This table contains calculated values of the band gaps for 6 crystals of space group P6_3mc. The calculations were made with LDA in CP2K 2026.2. The crystal structures were relaxed with PBEsol before these calculations. The mean atomic mass is not a calculated result but follows from the formula.

| crystal | mean atomic mass (u) | band gap (eV) |
|---|---|---|
| VAlC2 | 25.49 | 0.54 |
| MgS | 28.18 | 3.04 |
| GeSiC2 | 31.18 | 2.40 |
| TiCrAlC | 34.71 | 0.00 |
| ZnS | 48.72 | 1.97 |
| NaSnN | 51.90 | 1.11 |

No systematic connection between the band gap and the mean atomic mass can be made out from the values listed. The largest band gap in the table is found for MgS (3.04 eV), the smallest for TiCrAlC (0.00 eV).